# Calculated Fermi velocity and density of states near the Fermi level of crystals of space group Immm

In this table you will find 7 crystals of space group Immm. I computed their Fermi velocity and density of states near the Fermi level with PBEsol, running FLEUR. I should add that the structures themselves were relaxed earlier with PBE, not with the method used for these values. One column differs from the others: the mean atomic mass is given by the formula, not by the calculations.

| crystal | mean Fermi velocity (×10⁵ m/s) | DOS within 0.2 eV of the Fermi level (states/eV per atom) | mean atomic mass (u) |
|---|---|---|---|
| MnFeCo2 | 2.7 | 1.06 | 57.2 |
| Pd2Pt | 2.8 | 2.08 | 136.0 |
| VPt2 | 4.5 | 0.71 | 147.0 |
| Pt2Mo | 5.1 | 0.64 | 162.0 |
| Cu2Pt | 6.2 | 0.43 | 107.4 |
| AgAuBi2 | 7.5 | 0.47 | 180.7 |
| Zn3Ga | 13.0 | 0.29 | 66.5 |

At one end of the range in density of states near the Fermi level stands Pd2Pt with 2.08 states/eV per atom, at the other Zn3Ga with 0.29 states/eV per atom. On the whole, crystals with a higher Fermi velocity have a lower density of states near the Fermi level, though the rule is not strict. Compare Pd2Pt and MnFeCo2. The Fermi velocity is 2.8 ×10⁵ m/s for Pd2Pt and 2.7 ×10⁵ m/s for MnFeCo2, the density of states near the Fermi level 2.08 states/eV per atom and 1.06 states/eV per atom. Here the crystal with the higher Fermi velocity has the higher density of states near the Fermi level, contrary to the trend.